## Calculated minimum direct gaps of crystals of space group I4_1/a

Calculations with PBE0@PBE in GPAW 26.7.0 give the minimum direct gaps of 7 crystals of space group I4_1/a, collected in the table. These calculations start from structures relaxed with r2SCAN. Unlike the other columns, the mean atomic mass comes directly from the formula, not from the calculations.

```
crystal  mean atomic mass (u)  minimum direct gap (eV)
Li4HN                       7                    4.135
AgReO4                     60                    4.666
NaIO4                      36                    4.910
WPbO4                      76                    5.351
HfGeO4                     53                    7.110
SrWO4                      56                    6.961
ZrHfO4                     56                    7.035
```

Knowing the minimum direct gap of a crystal in this table says little about its mean atomic mass.